## Crystals of space group P4/mmm, with volumes per atom

This table holds calculated volumes per atom for 10 crystals of space group P4/mmm. The method is PBE, and the program is the unnamed code. Unlike the other columns, the mean atomic mass is taken from the formula alone.

```
crystal  mean atomic mass (u)  volume per atom (Å³)
TiH5                      8.8                  7.35
OsH6                     28.0                  5.39
Be3CdF                   31.7                 13.86
Sc4BP3                   35.4                 17.88
AlGa2N2                  38.9                 16.64
ZnInCl4                  53.7                 23.66
BaMoC2                   64.3                 23.88
SbSe4                    87.5                 25.92
GaInSe                   87.8                 28.67
CsGa                    101.3                 43.93
```

Crystals with a higher mean atomic mass mostly have a larger volume per atom too. TiH5 and OsH6 are one counterexample. The mean atomic mass of OsH6 (28.0 u) is higher than that of TiH5 (8.8 u), but the volume per atom of OsH6 (5.39 Å³) is smaller than that of TiH5 (7.35 Å³). The volume per atom ranges from 5.39 Å³ for OsH6 up to 43.93 Å³ for CsGa. Of the crystals here, 3 contain gallium. The volume per atom averages 29.75 Å³ among them and 16.85 Å³ among the rest.

Volumes from PBE are usually slightly larger than measured ones, which makes the densities slightly too low.